# Calculated elastic constant C33 and elastic constant C13: crystals of four elements

Here you find 12 crystals of four elements. For each of them, the elastic constant C33 and elastic constant C13 were calculated with r2SCAN in the unnamed code, and the table shows the results.

| crystal | structure | C33 (GPa) | C13 (GPa) |
|---|---|---|---|
| ZrTaNb2N4 | P-6m2 | 644.38 | 155 |
| TiNbCN | P3m1 | 612.45 | 167 |
| Zr2HfTaN4 | P-6m2 | 563.16 | 148 |
| Ta2VWC2 | P3m1 | 501.14 | 156 |
| Zr2NbCN2 | P3m1 | 459.11 | 175 |
| MgZn3C4N8 | R-3m | 418.02 | 77 |
| YScGaN3 | P3m1 | 396.85 | 96 |
| ScAl3Ga2N6 | P3m1 | 354.78 | 107 |
| Ga2InAs2N | P3m1 | 170.06 | 48 |
| Cu2SiSnP4 | I-4 | 123.68 | 77 |
| Al3GaIn2Sb6 | P3m1 | 109.98 | 24 |
| SrNiWAs2 | I-4m2 | 99.18 | 62 |

The highest elastic constant C33 in the table belongs to ZrTaNb2N4 and the lowest elastic constant C33 to SrNiWAs2. In most cases, the crystals whose elastic constant C33 is higher are also those whose elastic constant C13 is higher.

Not every pair fits. Take ZrTaNb2N4 (elastic constant C33 644.38 GPa, elastic constant C13 155 GPa) and Zr2NbCN2 (elastic constant C33 459.11 GPa, elastic constant C13 175 GPa): ZrTaNb2N4 has the higher elastic constant C33, yet its elastic constant C13 is lower. A further exception appears when MgZn3C4N8 is compared with ScAl3Ga2N6. The elastic constant C33 of MgZn3C4N8 is higher, at 418.02 GPa versus 354.78 GPa, while the elastic constant C13 of MgZn3C4N8 is lower, at 77 GPa versus 107 GPa. Averaged over the 3 crystals that contain niobium, the elastic constant C33 comes to 571.98 GPa. The other crystals average 304.09 GPa.